The following table reports the formation energy and density of 13 crystals of space group Amm2. All values were computed at the SevenNet-l3i5 level with SevenNet.

```
crystal	formation energy (eV/atom)	density (g/cm³)
Ni2Pt4Ge3	-0.339	13.8
TiCo4Mo5Si6	-0.526	7.3
BaSrRu2O6	-1.687	6.6
Si3SnC4	0.092	4.4
ZrHfPb2O6	-2.499	8.7
KNa2Se3	-0.877	3.0
BaCaZr2O6	-3.184	5.1
BaTiS3	-1.642	4.1
Ba2TiPbO6	-2.392	6.8
Fe6Co2NiPt3	-0.192	12.0
RbTaO3	-2.569	7.6
Ni3Ir2RuSi3	-0.576	11.1
HfSn3O8	-1.985	7.8
```

The highest density in the table is that of Ni2Pt4Ge3, at 13.8 g/cm³, whereas KNa2Se3, at 3.0 g/cm³, has the lowest. Within this set, the formation energy does not vary in any consistent way with the density. Those 3 crystals that contain nickel show a mean density of 12.3 g/cm³, whereas the others show 6.1 g/cm³.